Using Quantum ESPRESSO with WC, we calculated the density of states near the Fermi level and work function of 11 films with (001) faces, and the results are collected in the table. Structures used here were relaxed beforehand with PBEsol.

```
crystal	crystal structure	film	DOS within 0.2 eV of the Fermi level (states/eV per atom)	work function (eV)
CrO2(001)	–	7 Å, O at the surface	0.16	5.9
Cr5S4O6(001)	–	7 Å, S at the surface	0.33	5.4
AlAu(001)	–	12 Å, Al at the surface	0.33	4.3
Al3Au4Sn(001)	–	12 Å, Sn at the surface	0.37	4.3
TiN(001)	rock salt	6.3 Å	0.40	2.9
GaIn2(001)	I4/mmm	18.9 Å	0.42	4.0
IrSi(001)	Pnma	12.5 Å	0.46	4.8
RuO2(001)	rutile	7.7 Å	0.49	4.3
ZrTiCo(001)	–	10 Å, Zr at the surface	1.11	4.0
Hf2Ta3(001)	–	9 Å, Hf at the surface	1.19	3.5
Zr2Hf4Ta9(001)	–	9 Å, Zr at the surface	1.19	3.3
```

As a rule, though not always, the entries with a larger work function show a lower density of states near the Fermi level. ZrTiCo(001) and TiN(001) run against this tendency: ZrTiCo(001) has the larger work function of the two (4.0 eV against 2.9 eV), yet its density of states near the Fermi level is higher (1.11 states/eV per atom against 0.40 states/eV per atom).

IrSi(001) is another exception: its work function is larger than that of AlAu(001) (4.8 eV vs. 4.3 eV), yet its density of states near the Fermi level is higher (0.46 states/eV per atom vs. 0.33 states/eV per atom). Splitting the table, the 3 crystals that contain oxygen average 0.33 states/eV per atom in density of states near the Fermi level, while the others average 0.68 states/eV per atom.